### Films with (11-20) faces and their electron affinity and band gap

I ran PBEsol+D3(BJ) calculations in GPAW for 12 films with (11-20) faces. The table gives their electron affinity and band gap. The crystal structures had been relaxed beforehand with PBE, a different method from the one used here.

```
crystal            crystal structure    film  electron affinity (eV)  band gap (eV)
Ga2InSb2As(11-20)               P3m1   8.8 Å                   4.016            0.7
GaInSbAs(11-20)                  R3m   4.4 Å                   3.850            1.2
CaAl2Ge2(11-20)                P-3m1   4.2 Å                   3.617            0.8
HgZnTe2(11-20)                   R3m  11.3 Å                   4.246            0.8
AlBAs2(11-20)                    R3m   9.3 Å                   4.431            0.4
Cs2HF(11-20)                    R-3m   6.6 Å                   0.776            2.4
GaAlN2(11-20)                   P3m1   4.8 Å                   3.971            1.5
Cd3TeSeS(11-20)                 P3m1   4.4 Å                   3.811            1.9
GaInSb2(11-20)                  P3m1   9.1 Å                   3.896            0.9
Zn2SeS(11-20)                   P3m1   4.0 Å                   3.083            3.0
LiCuCl2(11-20)                  P3m1   3.9 Å                   2.094            2.3
GaInP2(11-20)                    R3m   6.1 Å                   4.786            0.6
```

The electron affinity ranges from 0.776 eV for Cs2HF(11-20) to 4.786 eV for GaInP2(11-20). Band gap and electron affinity mostly move in opposite directions. Where the band gap is larger, the electron affinity is usually smaller. Compare GaAlN2(11-20) with CaAl2Ge2(11-20). GaAlN2(11-20) has the larger band gap of the two, 1.5 eV against 0.8 eV. Its electron affinity is still larger, 3.971 eV against 3.617 eV.